## Calculated distance to the site's neighbours and change in volume per atom of point defects in crystals that contain oxygen

The table below gives the distance to the site's neighbours and change in volume per atom of 7 point defects in crystals that contain oxygen, as calculated with CHGNet 0.3.0 in the chgnet package.

| crystal | crystal structure | defect | mean distance to neighbours (Å) | change in volume (%) |
|---|---|---|---|---|
| ZnAl2O4 | spinel | 25% Se | 2.26 | 4.840 |
| AlGaO3 | C2/m | 16.7% Pb | 2.13 | 3.934 |
| TaNbAl2O8 | Cm | F-doped, cell of 36 atoms | 1.99 | 0.880 |
| SrZrO3 | cubic perovskite | 4.17% N | 2.08 | 0.307 |
| ScFeBi2O6 | R3 | Mn-doped, cell of 40 atoms | 2.09 | 0.193 |
| Ba2TiPbO6 | P4mm | Al-doped, cell of 40 atoms | 1.89 | -0.772 |
| SrCeO3 | P3m1 | Sc-doped, cell of 30 atoms | 2.26 | -1.972 |

When the crystals are compared by distance to the site's neighbours and by change in volume per atom, no clear connection between the two is found. The change in volume per atom is largest for ZnAl2O4 with 25% Se (4.840 %) and smallest for Sc-doped SrCeO3 (-1.972 %).